MACE-MPA-0 calculations in MACE supplied the shear modulus, density, minimum optical phonon frequency and Poisson's ratio of the 12 crystals of space group Cmmm in the following table.

```
crystal    shear modulus (GPa)  density (g/cm³)  min. optical phonon at Γ (cm⁻¹)  Poisson's ratio
TaMo                      83.3            13.68                              160            0.353
Pt2PbO3                   24.4            11.16                             -286            0.377
HfTaNb2C4                204.5            10.63                              106            0.244
CoMo7                     91.1            10.00                               97            0.351
NbCo2Mo                   78.4             9.33                               55            0.347
Hf3WO8                    73.6             9.22                               87            0.335
ZnFe5                     69.7             7.86                               97            0.322
ZnFe2B2                  122.5             7.24                              139            0.225
YWO4                      68.9             6.83                               91            0.321
Mg5HgO6                   75.9             5.40                               70            0.267
SrCaZr2O6                 85.8             4.80                             -116            0.258
Mg7ZnSe8                  39.9             4.36                               56            0.237
```

TaMo shows the highest density in the table (13.68 g/cm³), Mg7ZnSe8 the lowest (4.36 g/cm³). The Poisson's ratio and the density broadly go together: crystals whose Poisson's ratio is higher mostly have a higher density.

A departure from this is found for ZnFe5 and HfTaNb2C4. Although the Poisson's ratio of ZnFe5 is higher (0.322 versus 0.244), its density is lower (7.86 g/cm³ versus 10.63 g/cm³). A mean density of 11.00 g/cm³ is found for the 3 crystals that contain molybdenum, and of 7.50 g/cm³ for the rest. TaMo and NbCo2Mo are close in Poisson's ratio, at 0.353 and 0.347, yet distinctly apart in density, at 13.68 g/cm³ and 9.33 g/cm³.

Negative values in the list of phonon frequencies stand for imaginary frequencies. A structure showing one or more of these is not stable in the present form.